## Crystals that contain gold, density, elastic constant C11 and Young's modulus

The data set covers 18 crystals that contain gold. For each of them the table gives the density, elastic constant C11 and Young's modulus, calculated with LDA in GPAW.

<table>
<tr><th>crystal</th><th>structure</th><th>density (g/cm³)</th><th>C11 (GPa)</th><th>Young's modulus (GPa)</th></tr>
<tr><td>Nb7Au</td><td>Im-3m</td><td>10.4</td><td>304.2</td><td>201</td></tr>
<tr><td>ZrAlAu</td><td>half-Heusler</td><td>8.8</td><td>203.6</td><td>159</td></tr>
<tr><td>Li2GaAu</td><td>F-43m</td><td>8.3</td><td>95.8</td><td>88</td></tr>
<tr><td>AlGaAu</td><td>half-Heusler</td><td>9.1</td><td>141.1</td><td>85</td></tr>
<tr><td>Zn2AgAu</td><td>Heusler</td><td>12.3</td><td>156.1</td><td>81</td></tr>
<tr><td>ZnAu</td><td>CsCl type</td><td>14.6</td><td>169.6</td><td>77</td></tr>
<tr><td>Au3N</td><td>ReO3 type</td><td>13.2</td><td>234.1</td><td>74</td></tr>
<tr><td>Li2AuPd</td><td>Heusler</td><td>10.2</td><td>102.9</td><td>72</td></tr>
<tr><td>CdAu3</td><td>Cu3Au type</td><td>17.0</td><td>184.6</td><td>71</td></tr>
<tr><td>Li2InAu</td><td>F-43m</td><td>8.4</td><td>82.2</td><td>65</td></tr>
<tr><td>Cd2AgAu</td><td>Heusler</td><td>12.6</td><td>126.8</td><td>55</td></tr>
<tr><td>CdAu</td><td>CsCl type</td><td>14.5</td><td>134.9</td><td>49</td></tr>
<tr><td>Li2AgAu</td><td>Heusler</td><td>9.4</td><td>73.2</td><td>47</td></tr>
<tr><td>NaAuSe</td><td>P6_3/mmc</td><td>7.7</td><td>123.8</td><td>35</td></tr>
<tr><td>ZnGaAu</td><td>half-Heusler</td><td>10.4</td><td>117.6</td><td>31</td></tr>
<tr><td>Li3Au</td><td>Fm-3m</td><td>6.3</td><td>44.4</td><td>31</td></tr>
<tr><td>KAuCl4</td><td>I4/mcm</td><td>4.1</td><td>28.7</td><td>8</td></tr>
<tr><td>Au4BrN</td><td>P-43m</td><td>11.2</td><td>88.6</td><td>3</td></tr>
</table>

The elastic constant C11 ranges from 28.7 GPa for KAuCl4 up to 304.2 GPa for Nb7Au. I see a tendency for crystals with a higher elastic constant C11 to have a higher Young's modulus too, with some exceptions. Compare CdAu3 with Li2GaAu. With 184.6 GPa against 95.8 GPa, CdAu3 has a higher elastic constant C11, yet its Young's modulus of 71 GPa is lower than the 88 GPa of Li2GaAu. The tendency likewise fails for CdAu against Li2AuPd. The elastic constant C11 is higher for CdAu (134.9 GPa) than for Li2AuPd (102.9 GPa), while the Young's modulus is lower for CdAu (49 GPa) than for Li2AuPd (72 GPa). The mean elastic constant C11 comes to 79.7 GPa over the 5 crystals that contain lithium, and to 154.9 GPa over all others.